Here you will find 14 films with (001) faces that contain sulfur with their mean nearest-neighbour distance and surface energy, each value calculated using MACE-MPA-0 as implemented in MACE 0.3.16.

```
crystal,crystal structure,film,mean nearest-neighbour distance (Å),surface energy (J/m²)
EuS(001),rock salt,8.8 Å,2.91,0.44
KSbS2(001),C2/c,8.9 Å,2.64,0.13
BaZrS3(001),Pnma,10.6 Å,2.62,0.47
MgS(001),rock salt,12.9 Å,2.57,0.38
CsGaS2(001),C2/c,8.3 Å,2.56,0.37
RhSbS(001),P2_13,6.0 Å,2.43,0.83
FeTeS(001),P2_1/c,8.9 Å,2.31,0.28
OsS2(001),Pa-3,8.4 Å,2.30,1.33
CoMo2S4(001),C2/m,10.8 Å,2.28,1.59
FeAsS(001),P2_1/c,5.3 Å,2.22,1.06
FeS(001),Pnma,8.4 Å,2.21,0.38
NiS2(001),Pa-3,5.5 Å,2.19,0.18
HfSO(001),P2_13,11.3 Å,2.19,1.38
Li2SO4(001),P2_1/c,8.0 Å,1.61,0.28
```

Of all entries, CoMo2S4(001) has the highest surface energy (1.59 J/m²) and KSbS2(001) has the lowest surface energy (0.13 J/m²). Knowing the mean nearest-neighbour distance of a crystal here tells you little about its surface energy, because the two do not track each other in any clear way. The mean nearest-neighbour distance barely separates FeS(001) from HfSO(001), 2.21 Å against 2.19 Å, while the surface energy does: 0.38 J/m² for FeS(001) and 1.38 J/m² for HfSO(001).